Table lists 11 films that contain scandium with ionisation energy and mean nearest-neighbour distance, calculated with r2SCAN in VASP 6.6.1.

```
crystal            crystal structure   film  ionisation energy (eV)  mean nearest-neighbour distance (Å)
Cs2ScCoBr6(10-10)              P-3m1  6.6 Å                     3.4                               2.8458
YSc2InN4(100)                 I4/mmm  7.0 Å                     3.8                               2.2671
Sc3InN4(100)                  I4/mmm  6.8 Å                     4.1                               2.2215
Sc4AlN5(010)                    Immm  8.9 Å                     3.8                               2.1497
ScTaN2(11-20)               P6_3/mmc  6.1 Å                     3.5                               2.0711
YScO3(010)                    P2_1/m  7.5 Å                     5.0                               2.0694
ScN(110)                 zinc blende  6.8 Å                     3.7                               2.0415
ScAlN2(11-20)                   P3m1  8.3 Å                     4.4                               1.9014
ScAl3N4(11-20)                  P3m1  6.4 Å                     5.2                               1.8506
ScAsO4(110)                 I4_1/amd  4.8 Å                     8.2                               1.7689
ScBN2(001)                      C2/m  9.8 Å                     4.8                               1.6895
```

Crystals with a higher ionisation energy mostly have a smaller mean nearest-neighbour distance. Sc3InN4(100) and ScN(110) go against the trend. Ionisation energy: 4.1 eV and 3.7 eV. Mean nearest-neighbour distance: 2.2215 Å and 2.0415 Å, so the mean nearest-neighbour distance of Sc3InN4(100) is larger. Mean ionisation energy: 4.2 eV for the 8 crystals that contain nitrogen, 5.5 eV for the others.